The table lists Poisson's ratio, bulk modulus and elastic constant C44 for 8 elemental crystals. All values were calculated with RPBE in GPAW 26.7.0.

| crystal | structure | Poisson's ratio | bulk modulus (GPa) | C44 (GPa) |
|---|---|---|---|---|
| Si | diamond | 0.21 | 85 | 73 |
| Ir | fcc | 0.23 | 334 | 249 |
| Ru | fcc | 0.24 | 289 | 237 |
| W | bcc | 0.29 | 295 | 142 |
| Ni | fcc | 0.29 | 183 | 124 |
| Cu | fcc | 0.33 | 121 | 70 |
| Ti | fcc | 0.34 | 104 | 59 |
| V | bcc | 0.39 | 171 | 30 |

334 GPa for Ir is the highest bulk modulus listed. The lowest is 85 GPa, for Si. Crystals with a higher elastic constant C44 mostly have a higher bulk modulus as well. The tendency does not always hold. For Si, the elastic constant C44 is higher than for V (73 GPa against 30 GPa), and still its bulk modulus is lower (85 GPa against 171 GPa).